### Comparison of crystals that contain niobium by density and formation energy

Below are 12 crystals that contain niobium with their density and formation energy, each calculated in UPET 0.3.1 using PET-MAD-S 1.6.

| crystal | structure | density (g/cm³) | formation energy (eV/atom) |
|---|---|---|---|
| TaNb3C4 | Pmm2 | 9.1 | -0.597 |
| NbTlSn2 | P6_3mc | 9.4 | 0.313 |
| HfTa2NbC4 | Cm | 12.4 | -0.841 |
| TiNb2N3 | I4/mmm | 7.3 | -1.437 |
| Hf2Ta2NbC5 | Imm2 | 12.5 | -0.905 |
| Nb2AlCu | Pmmm | 7.4 | -0.120 |
| Zr4HfTaNbN7 | Cm | 9.3 | -1.707 |
| TaNbC2 | Cm | 11.0 | -0.719 |
| NbCu3S4 | I-42m | 4.6 | -0.680 |
| Ta2Nb3N5 | P-6m2 | 10.9 | -1.366 |
| Hf2NbVSi4 | Pmmm | 8.0 | -0.310 |
| Zr3HfNb4N8 | P-6m2 | 8.6 | -1.658 |

Knowing the density of a crystal here says little about its formation energy. The 6 crystals that contain tantalum have a mean density of 10.9 g/cm³, the rest 7.5 g/cm³. The density ranges from 4.6 g/cm³ for NbCu3S4 to 12.5 g/cm³ for Hf2Ta2NbC5.

The calculations say nothing about whether all these crystals can be made, and some of them are known only on paper.